**Crystals of two elements compared by density and mean nearest-neighbour distance**

For 16 crystals of two elements, the table gives density and mean nearest-neighbour distance. Everything in it was computed with SCAN in VASP 6.6.1. The mean atomic mass column comes straight from the formula, not from the calculations.

```
crystal             density (g/cm³)  mean atomic mass (u)  mean nearest-neighbour distance (Å)
Si7Ge (P-43m)                 2.754                 33.65                                 2.36
BeO (P4_2/mnm)                2.935                 12.51                                 1.61
LaMg3 (Fm-3m)                 3.369                 52.96                                 3.24
ScN (zinc blende)             3.369                 29.48                                 2.11
BaH2 (fluorite)               3.620                 46.45                                 2.75
ScN (P6_3/mmc)                3.643                 29.48                                 2.15
SiO2 (P4_2/mnm)               4.282                 20.03                                 1.76
CsBr (CsCl type)              4.442                106.41                                 3.72
SnSe2 (rutile)                5.505                 92.22                                 2.66
GaSb (zinc blende)            5.521                 95.74                                 2.65
InP (P4/mmm)                  5.623                 72.90                                 2.76
ScTe (P6_3/mmc)               5.651                 86.28                                 2.92
Ge9Pb (R3m)                   5.803                 86.09                                 2.49
YSe (rock salt)               5.865                 83.94                                 2.88
Mo3Si (Pm-3n)                 9.028                 78.98                                 2.51
TaAg (CsCl type)             13.916                144.41                                 2.82
```

Crystals with a higher mean atomic mass mostly have a larger mean nearest-neighbour distance as well, though not in every case. It doesn't hold for GaSb and LaMg3. With 95.74 u against 52.96 u, GaSb has the higher mean atomic mass of the two, yet its mean nearest-neighbour distance (2.65 Å) is smaller than that of LaMg3 (3.24 Å). The mean nearest-neighbour distance ranges from 1.61 Å for BeO up to 3.72 Å for CsBr.